Listed below are the density, Debye temperature and Poisson's ratio of 7 crystals that contain iodine, as calculated with PBE+D3(BJ) using CP2K 2026.2.

| crystal | structure | density (g/cm³) | elastic Debye temperature (K) | Poisson's ratio |
|---|---|---|---|---|
| Au2ICl | Amm2 | 8.611 | 116 | 0.3349 |
| MgAlSe2I | P2/m | 4.102 | 215 | 0.3132 |
| Li3SI | R3 | 2.971 | 266 | 0.3005 |
| CsPbI3 | cubic perovskite | 4.699 | 118 | 0.3003 |
| K3LiI4 | Pm-3m | 3.313 | 148 | 0.2724 |
| CsRbI2 | P4/mmm | 4.303 | 125 | 0.2433 |
| KLi3I4 | Pm-3m | 3.782 | 187 | 0.2413 |

The densities and Debye temperatures in the table are broadly anticorrelated: crystals with a higher density mostly show a lower Debye temperature. An exception to this trend is MgAlSe2I: its density is higher than that of K3LiI4 (4.102 g/cm³ vs 3.313 g/cm³), yet its Debye temperature is higher (215 K vs 148 K). The highest Debye temperature in the table is found for Li3SI, at 266 K, and the lowest for Au2ICl, at 116 K.